## Properties of crystals of space group I-4m2 that contain oxygen: band gap, mean nearest-neighbour distance and formation energy

Using VASP, the band gap, mean nearest-neighbour distance and formation energy of 13 crystals of space group I-4m2 that contain oxygen were calculated with r2SCAN. The results are tabulated below. The mean atomic mass is derived from the chemical formula rather than from the calculations.

| crystal | band gap (eV) | mean atomic mass (u) | mean nearest-neighbour distance (Å) | formation energy (eV/atom) |
|---|---|---|---|---|
| Hf2TiSiO8 | 4.199 | 46.74 | 1.778 | -3.516 |
| YTaO4 | 3.015 | 55.64 | 2.015 | -3.496 |
| YNbO4 | 2.299 | 40.97 | 2.013 | -3.384 |
| Hf2SiGeO8 | 5.618 | 48.81 | 1.754 | -3.198 |
| LiLaNb2O7 | 2.051 | 40.33 | 2.011 | -3.130 |
| Hf2WSiO8 | 0.000 | 58.07 | 1.818 | -2.955 |
| ScNbSiGeO8 | 3.503 | 30.55 | 1.747 | -2.863 |
| LaNbSiGeO8 | 2.720 | 38.38 | 1.789 | -2.754 |
| TaAlSiGeO8 | 4.271 | 36.39 | 1.727 | -2.710 |
| ZrGeO4 | 3.623 | 37.98 | 1.927 | -2.688 |
| CaZn2O3 | 1.891 | 36.47 | 2.033 | -2.060 |
| GeSnO4 | 2.002 | 42.56 | 1.920 | -1.742 |
| InSnO4 | 0.000 | 49.59 | 2.062 | -1.398 |

Averaged over the 6 crystals that contain germanium, the band gap is 3.623 eV. The remaining crystals average 1.922 eV. Where the band gap is larger, the mean nearest-neighbour distance is usually smaller. An exception is seen for YTaO4 and Hf2WSiO8: YTaO4 has the larger band gap of the two (3.015 eV against 0.000 eV), yet its mean nearest-neighbour distance is larger (2.015 Å against 1.818 Å). A second departure is seen between ZrGeO4 and LaNbSiGeO8. The band gap is larger for ZrGeO4 (3.623 eV) than for LaNbSiGeO8 (2.720 eV), whereas the mean nearest-neighbour distance is larger for ZrGeO4 (1.927 Å) than for LaNbSiGeO8 (1.789 Å).